Notes on ionisation energy and electron affinity of films that contain tellurium

Below are the ionisation energy and electron affinity for 7 films that contain tellurium. All values are my own calculations, done with PBEsol in SIESTA 5.4.2. The geometries come from an earlier relaxation with LDA.

| crystal | crystal structure | film | ionisation energy (eV) | electron affinity (eV) |
|---|---|---|---|---|
| Zn5TeSe4(11-20) | R3m | 4.0 Å | 5.78 | 2.850 |
| CdHgTeSe(11-20) | P3m1 | 4.4 Å | 5.42 | 3.251 |
| CdTe(110) | zinc blende | 9.1 Å | 5.25 | 3.563 |
| Ge5Te4S(010) | Cm | 8.1 Å | 4.63 | 4.021 |
| Sc2GeTe3Se(010) | Imm2 | 5.7 Å | 4.43 | 4.115 |
| CdPbTe2(11-20) | R-3m | 6.5 Å | 4.53 | 4.447 |
| GaAuTe2(11-20) | P3m1 | 6.6 Å | 4.99 | 4.602 |

Of all entries, GaAuTe2(11-20) comes out with the largest electron affinity (4.602 eV). The smallest electron affinity is that of Zn5TeSe4(11-20), at 2.850 eV. As a rule in this table, a larger electron affinity goes together with a lower ionisation energy. One pair that does not fit is GaAuTe2(11-20) (electron affinity 4.602 eV, ionisation energy 4.99 eV) and Sc2GeTe3Se(010) (electron affinity 4.115 eV, ionisation energy 4.43 eV). The electron affinity of GaAuTe2(11-20) is larger, and still its ionisation energy is higher. Averaged over the 3 crystals that contain selenium, the electron affinity is 3.405 eV. For the rest it is 4.158 eV.